## Young's modulus and minimum optical phonon frequency in a set of crystals of space group Pnma

Calculations with PBEsol, performed in VASP 6.6.1, provide the Young's modulus and minimum optical phonon frequency of the 9 crystals of space group Pnma tabulated below.

<table>
<tr><th>crystal</th><th>Young's modulus (GPa)</th><th>min. optical phonon at Γ (cm⁻¹)</th></tr>
<tr><td>AlInTe2</td><td>29.1</td><td>19.9</td></tr>
<tr><td>Sr2Pb</td><td>33.2</td><td>39.8</td></tr>
<tr><td>Sr2Sn</td><td>37.0</td><td>50.2</td></tr>
<tr><td>Sr2Ge</td><td>43.4</td><td>51.6</td></tr>
<tr><td>Sr2Si</td><td>45.9</td><td>61.8</td></tr>
<tr><td>MgH2</td><td>85.6</td><td>133.6</td></tr>
<tr><td>TiNiSi</td><td>279.8</td><td>157.3</td></tr>
<tr><td>CoB</td><td>421.8</td><td>208.2</td></tr>
<tr><td>TiB</td><td>459.3</td><td>254.7</td></tr>
</table>

In this table the order of the crystals by minimum optical phonon frequency is identical to their order by Young's modulus. Among the entries, TiB has the highest minimum optical phonon frequency, at 254.7 cm⁻¹, and AlInTe2 has the lowest minimum optical phonon frequency, at 19.9 cm⁻¹.